The table below lists the distance to the site's neighbours, substitution energy and change in volume per atom of 13 tin-doped crystals, all calculated with PBEsol in the unnamed plane-wave code.

```
crystal,crystal structure,defect,mean distance to neighbours (Å),substitution energy (eV),change in volume (%)
Pb2Bi2Te5,Cm,"Sn-doped, cell of 36 atoms",3.1089,0.09,-0.966
InAg2BiS4,Pmn2_1,"Sn-doped, cell of 32 atoms",2.5375,0.88,-0.498
Ti3AlC,Pm-3m,"Sn-doped, cell of 35 atoms",2.9697,-0.26,0.534
Si9Ge5,R3m,"Sn-doped, cell of 42 atoms",2.5482,0.51,1.143
AlAs,wurtzite,"Sn-doped, cell of 48 atoms",2.6694,1.64,1.194
In6SbP5,Cm,"Sn-doped, cell of 36 atoms",2.7301,1.39,1.585
TaNb5N6,Cm,"Sn-doped, cell of 36 atoms",2.3670,5.17,1.708
Ga2Ag2TeS3,C2,"Sn-doped, cell of 32 atoms",2.6448,1.35,2.231
TiSi,Pnma,"Sn-doped, cell of 32 atoms",2.6842,1.91,2.234
GaInAs2,R3m,"Sn-doped, cell of 28 atoms",2.6849,0.87,2.439
ZnTe,zinc blende,"Sn-doped, cell of 32 atoms",3.0013,1.59,3.173
ScAlGa2O6,R3,"Sn-doped, cell of 40 atoms",2.1301,5.90,4.279
CoSi2,fluorite,"Sn-doped, cell of 24 atoms",2.6304,4.07,7.067
```

As a rule of thumb for this set, the higher the substitution energy, the larger the change in volume per atom, with some exceptions. The trend does not hold for Sn-doped AlAs and Sn-doped GaInAs2. Sn-doped AlAs has a higher substitution energy than Sn-doped GaInAs2 (1.64 eV and 0.87 eV). Its change in volume per atom of 1.194 % is still smaller than the 2.439 % of Sn-doped GaInAs2.